The table lists the density and effective electron mass of 8 crystals that contain arsenic. All values were calculated with r2SCAN in the unnamed code.

\begin{tabular}{lrr}
\hline
crystal & density (g/cm³) & electron mass (mₑ) \\
\hline
In3As2P (Pmm2) & 5.278 & 0.027 \\
B3SbAsP (P3m1) & 4.983 & 0.321 \\
Ga2In3As2P3 (Imm2) & 4.926 & 0.063 \\
Sc2AlGa3As6 (P31m) & 4.324 & 0.103 \\
Y4AlGaAs6 (P3m1) & 4.167 & 0.124 \\
ZnAl4As4Se (R3m) & 4.009 & 0.341 \\
MgSnAsP (I2\_12\_12\_1) & 3.932 & 0.127 \\
Al3In2AsP4 (R3m) & 3.677 & 0.352 \\
\hline
\end{tabular}

A tendency is seen between density and effective electron mass. Where the density is higher, the effective electron mass is mostly smaller. B3SbAsP is an exception. Its density is higher than that of Sc2AlGa3As6 (4.983 g/cm³ against 4.324 g/cm³). Yet its effective electron mass, 0.321 mₑ, is larger than that of Sc2AlGa3As6, 0.103 mₑ. At the top of the range in density stands In3As2P, with 5.278 g/cm³. At the bottom stands Al3In2AsP4, with 3.677 g/cm³.

It cannot be concluded from calculations of this kind that every crystal listed can be made. Some of them exist only on paper.